### Mean nearest-neighbour distance and density of states near the Fermi level of crystals that contain copper

Each of the 14 crystals that contain copper in the table was calculated with LDA in SIESTA, and the table gives the resulting mean nearest-neighbour distance and density of states near the Fermi level.

```
crystal            mean nearest-neighbour distance (Å)  DOS within 0.2 eV of the Fermi level (states/eV per atom)
BaAlCuH6 (F-43m)                                1.9309                                                        0.1
AlCu (WC type)                                  2.5457                                                        0.2
CuAg2Sn (Pmm2)                                  2.7872                                                        0.3
Cu2Pd (I4/mmm)                                  2.4551                                                        0.3
SrCu2Si2 (I4/mmm)                               2.5414                                                        0.3
Al2CuSnS5 (P3m1)                                2.4245                                                        0.3
Al2Cu (Cmmm)                                    2.6521                                                        0.3
BaCu3O4 (Cmmm)                                  2.0113                                                        0.4
AlCuPt (Imma)                                   2.4653                                                        0.4
Ni2CuSn (F-43m)                                 2.5269                                                        0.5
YCu (CsCl type)                                 2.9145                                                        0.6
NiCu2 (I4/mmm)                                  2.4436                                                        0.6
NbCu (R-3m)                                     2.6953                                                        0.8
Cu2Ir (I4/mmm)                                  2.5078                                                        0.9
```

The mean nearest-neighbour distance ranges from 1.9309 Å for BaAlCuH6 to 2.9145 Å for YCu. Knowing the density of states near the Fermi level of a crystal in this set says little about its mean nearest-neighbour distance.